The table that follows gathers 13 crystals that contain gallium together with their volume per atom and effective electron mass. The values are not measured but calculated, with revTPSS as implemented in VASP.

```
crystal       structure  volume per atom (Å³)  electron mass (mₑ)
GaAlSb2             R3m                 29.12               0.046
AlGa4As5            I-4                 22.87               0.057
GaAlAs2             R3m                 22.89               0.075
Ga3InSbP3            Cm                 23.57               0.081
Ga6In2SbAsP6         P1                 22.90               0.081
GaInP2            P-4m2                 22.97               0.087
AlGaInP3           P3m1                 22.18               0.133
AlGaIn2P4           I-4                 22.96               0.134
Sc4AlGaN6          Cmmm                 10.79               0.227
Ga3In3WO12           R3                 11.50               0.254
LuAlGa2O6            R3                 10.21               0.292
GaAlP2              R3m                 20.45               0.336
AlGaCu2O4         P-3m1                 10.53               0.524
```

There is a tendency, though not a strict one, for the volume per atom to decrease as the effective electron mass increases. A counterexample: GaInP2 (effective electron mass 0.087 mₑ, volume per atom 22.97 Å³) and AlGa4As5 (effective electron mass 0.057 mₑ, volume per atom 22.87 Å³). The effective electron mass of GaInP2 is larger, yet its volume per atom is larger. I find another exception in AlGaIn2P4 and GaAlAs2. With an effective electron mass of 0.134 mₑ, AlGaIn2P4 exceeds GaAlAs2 (0.075 mₑ), but the volume per atom of AlGaIn2P4, 22.96 Å³, is larger than the 22.89 Å³ found for GaAlAs2. The series GaAlP2 0.336 mₑ, GaAlAs2 0.075 mₑ, GaAlSb2 0.046 mₑ differs in a single element, taken from successive rows of one group, and the effective electron mass drops steadily along it. Of the crystals in the table, AlGaCu2O4 has the largest effective electron mass, 0.524 mₑ, and GaAlSb2 the smallest, 0.046 mₑ.

Some of these crystals exist only on paper, and calculations of this kind cannot settle whether all of them can be made.